LDA calculations in SIESTA gave the effective hole mass, mean nearest-neighbour distance and minimum direct gap listed here for 18 crystals that contain selenium. Calculations of this kind do not show whether all of these crystals can be made, and some exist only on paper.

| crystal | structure | hole mass (mₑ) | mean nearest-neighbour distance (Å) | minimum direct gap (eV) |
|---|---|---|---|---|
| WMo3Se8 | Imm2 | 0.946 | 2.53 | 1.23 |
| HfAg4Se2S2 | P-42_1m | 1.583 | 2.48 | 1.52 |
| MgCd2Se3 | I-4m2 | 0.259 | 2.59 | 1.17 |
| Sr3SeS2 | P-3m1 | 0.470 | 2.99 | 2.65 |
| MgScSe2I | I-4m2 | 1.110 | 2.62 | 1.76 |
| MgZn2CdSe4 | P3m1 | 0.372 | 2.48 | 1.06 |
| Zn4TeSe2S | Cm | 0.246 | 2.40 | 1.08 |
| Sn4SeS7 | Pm | 0.631 | 2.59 | 0.86 |
| SiSeS | P3m1 | 0.529 | 2.37 | 1.43 |
| Zn2Hg3Pb3Se8 | Cmm2 | 0.597 | 2.58 | 0.84 |
| Ga2In6Se5S3 | Pm | 0.154 | 2.51 | 0.47 |
| HgPbSeS | P6_3mc | 1.447 | 2.65 | 0.73 |
| Mo4Te7Se | P3m1 | 1.300 | 2.69 | 0.65 |
| Zn3Te2Se | Imm2 | 0.194 | 2.51 | 1.10 |
| Al8Te3Se3S2 | Pm | 0.394 | 2.44 | 0.78 |
| CaSeO4 | P6_222 | 2.807 | 1.80 | 2.94 |
| MgPbSe2 | R3m | 0.593 | 2.65 | 1.57 |
| Zn5Se2S3 | R3m | 0.357 | 2.34 | 1.59 |

The effective hole mass says little about the minimum direct gap in this set of crystals. CaSeO4 has the largest minimum direct gap in the table, 2.94 eV, and Ga2In6Se5S3 the smallest minimum direct gap, 0.47 eV.